The table lists the density of states near the Fermi level and mean nearest-neighbour distance of 9 crystals of three elements, calculated with r2SCAN+SOC in the unnamed plane-wave code.

```
crystal	structure	DOS within 0.2 eV of the Fermi level (states/eV per atom)	mean nearest-neighbour distance (Å)
TaMoN	P4/nmm	0.252	2.19
ZrTaC2	R-3m	0.273	2.27
Hf2CN	Pmmn	0.184	2.27
Cu3SbS4	I-42m	0.150	2.31
ZrHfC2	R-3m	0.126	2.33
Hf2GaC	P6_3/mmc	0.267	2.43
ThTc2Si2	I4/mmm	0.862	2.58
Cu2SnTe3	Imm2	0.093	2.61
La2BiTe	I4_1/amd	0.501	3.28
```

No clear link between the density of states near the Fermi level and the mean nearest-neighbour distance appears in these data.